The table lists the mean nearest-neighbour distance and surface energy of 12 films that contain calcium, calculated with SevenNet-l3i5 in SevenNet.

```
crystal          crystal structure    film  mean nearest-neighbour distance (Å)  surface energy (J/m²)
CaC2(001)                     Cmcm  11.9 Å                                1.754                   0.47
CaTiO3(100)                   Pnma  10.9 Å                                1.956                   0.87
Ca2ZnN2(100)                I4/mmm   7.1 Å                                2.009                   0.90
CaPbO2(100)                   Pmma   9.8 Å                                2.302                   0.26
CaF2(111)                 fluorite  12.5 Å                                2.370                   0.38
CaCuP(11-20)              P6_3/mmc   4.0 Å                                2.420                   0.96
CaFe2As2(101)               I4/mmm   7.3 Å                                2.452                   0.92
CaAg2P2(100)                I4/mmm   8.4 Å                                2.507                   0.61
CaCd2P2(11-20)               P-3m1   4.3 Å                                2.634                   0.61
SrCa4S5(11-20)                R-3m   8.1 Å                                2.744                   0.84
Ca3Al2GaSb(100)               Imm2  10.8 Å                                2.876                   0.58
BaCa5(010)                    C2/m  12.0 Å                                3.956                   0.29
```

Values of surface energy range from 0.26 J/m² for CaPbO2(100) to 0.96 J/m² for CaCuP(11-20). Sorting by mean nearest-neighbour distance does not bring the surface energy into any clear order.